### Crystals of three elements: density of states near the Fermi level and Fermi velocity

For 9 crystals of three elements, the density of states near the Fermi level and Fermi velocity were calculated at the PBEsol+SOC level using FLEUR. The results are collected in the following table. These calculations start from structures relaxed with r2SCAN. The mean atomic mass is not a result of the calculations. It follows directly from the chemical formula.

| crystal | DOS within 0.2 eV of the Fermi level (states/eV per atom) | mean atomic mass (u) | mean Fermi velocity (×10⁵ m/s) |
|---|---|---|---|
| TaNbW2 (Heusler) | 0.683 | 160.38 | 6.8 |
| TaRuGe (P-6m2) | 0.511 | 118.22 | 5.6 |
| NbRuGe (P-6m2) | 0.510 | 88.87 | 5.5 |
| RuMoGe (P-6m2) | 0.380 | 89.88 | 5.1 |
| TiTaW2 (Heusler) | 1.219 | 149.12 | 4.9 |
| VRuGe (P-6m2) | 0.746 | 74.88 | 3.9 |
| Zr2TiAl (P4/mmm) | 1.100 | 64.32 | 3.2 |
| Zr2TiIn (P4/mmm) | 0.973 | 86.28 | 2.8 |
| Zr2TiZn (P4/mmm) | 1.248 | 73.92 | 2.6 |

Of all entries, Zr2TiZn has the highest density of states near the Fermi level (1.248 states/eV per atom) and RuMoGe the lowest (0.380 states/eV per atom). A higher density of states near the Fermi level mostly goes with a lower Fermi velocity in this table. The trend does not hold for every pair. TaNbW2 has the higher density of states near the Fermi level (0.683 states/eV per atom against 0.380 states/eV per atom), yet its Fermi velocity is higher than that of RuMoGe (6.8 ×10⁵ m/s against 5.1 ×10⁵ m/s). Another counterexample follows from the values for TiTaW2 and Zr2TiIn. The density of states near the Fermi level is 1.219 states/eV per atom for TiTaW2 and 0.973 states/eV per atom for Zr2TiIn, and the Fermi velocity is 4.9 ×10⁵ m/s for TiTaW2 and 2.8 ×10⁵ m/s for Zr2TiIn, so TiTaW2 has the higher density of states near the Fermi level but its Fermi velocity is higher. The mean density of states near the Fermi level is 1.135 states/eV per atom over the 4 crystals that contain titanium and 0.566 states/eV per atom over the rest. In the series VRuGe 0.746 states/eV per atom, NbRuGe 0.510 states/eV per atom, TaRuGe 0.511 states/eV per atom, one element moves down a group of the periodic table, but the density of states near the Fermi level does not change in one direction throughout.